## Crystals that contain oxygen, with calculated elastic constant C11, Young's modulus, elastic constant C44 and Debye temperature

SevenNet 0.13.0 was used to calculate the elastic constant C11, Young's modulus, elastic constant C44 and Debye temperature of 16 crystals that contain oxygen with SevenNet-l3i5, and the results were entered in the table.

```
crystal             C11 (GPa)  Young's modulus (GPa)  C44 (GPa)  elastic Debye temperature (K)
Mg2Sc3AlO8 (R-3m)       251.9                  185.4      66.24                            670
MgSc4ZnO8 (F-43m)       209.7                  175.3      81.41                            605
Sr2NbAlO6 (Fm-3m)       267.9                  233.9     105.62                            599
MgAlInO4 (R3m)          228.9                  162.3      64.11                            532
ZnGa2O4 (spinel)        227.0                  187.0      98.48                            523
Mg2ZnCdO4 (R3m)         241.0                  172.7      57.89                            517
Ba2ScSbO6 (P4/mmm)      248.3                  204.2      81.95                            498
Ba2TiVO6 (P4/mmm)       201.7                  178.5      96.97                            478
Sr3LiNbO6 (R-3c)        161.6                  116.5      40.58                            420
ZnIn4CdO8 (F-43m)       187.0                  133.3      60.37                            384
Na2MnZnO4 (P-6m2)        93.0                   59.7      33.03                            352
MgPtO2 (R-3m)           143.7                  127.9      30.96                            341
Ba4CaO5 (I4/m)          119.0                   94.7      36.57                            317
NaScPd6O8 (Pm-3)        218.0                   88.6      22.09                            309
GaCuSO (P3m1)            81.5                   49.2      20.93                            257
Cu3AuO2 (R-3m)          114.2                    8.4       4.80                             83
```

- The elastic constant C11 ranged from 81.5 GPa for GaCuSO to 267.9 GPa for Sr2NbAlO6.
- The crystals with the higher Young's modulus generally also had the higher elastic constant C11.
- The tendency did not hold for Ba2TiVO6 and MgAlInO4. With a higher Young's modulus (178.5 GPa against 162.3 GPa), Ba2TiVO6 nevertheless had the lower elastic constant C11 of the two (201.7 GPa against 228.9 GPa).